Calculated values of outward shift of the neighbours and gap between filled and empty levels for oxygen vacancies

The table collects the calculated outward shift of the neighbours and gap between filled and empty levels of 9 oxygen vacancies, obtained with LDA as implemented in VASP.

```
crystal     crystal structure                                                                              defect  mean outward shift of neighbours (Å)  gap between filled and empty levels (eV)
WO3                    P4/nmm  O vacancy (next to 2 W), −0.8% biaxial strain in the (001) plane, cell of 31 atoms                                  0.12                                     0.000
Ba2SrTi3O9               P4mm                                           O vacancy (site 3 of 6), cell of 29 atoms                                  0.11                                     0.000
KLaTi2O6               P4/mmm                                           O vacancy (site 2 of 3), cell of 39 atoms                                  0.23                                     0.000
MgSn2O4                  Imma                                           O vacancy (3-fold site), cell of 27 atoms                                  0.00                                     0.602
In2Ge2O7                Fd-3m                                           O vacancy (4-fold site), cell of 43 atoms                                 -0.08                                     1.495
YClO                   P4/nmm                                                         O vacancy, cell of 23 atoms                                  0.03                                     1.664
Zn2Al3GaO8                 Cm                                           O vacancy (site 4 of 8), cell of 27 atoms                                 -0.10                                     2.246
SiGeO4                     Pc                                           O vacancy (site 1 of 4), cell of 23 atoms                                 -0.27                                     4.432
SiO2                 P4_12_12                                                         O vacancy, cell of 23 atoms                                 -0.28                                     5.448
```

In most cases, the gap between filled and empty levels is smaller where the outward shift of the neighbours is larger. One deviation is seen for the O vacancy in YClO compared with the O vacancy in MgSn2O4: the outward shift of the neighbours is larger for the O vacancy in YClO (0.03 Å) than for the O vacancy in MgSn2O4 (0.00 Å), whereas the gap between filled and empty levels of the O vacancy in YClO (1.664 eV) is larger than that of the O vacancy in MgSn2O4 (0.602 eV). The outward shift of the neighbours is largest for the O vacancy in KLaTi2O6 (0.23 Å) and smallest for the O vacancy in SiO2 (-0.28 Å).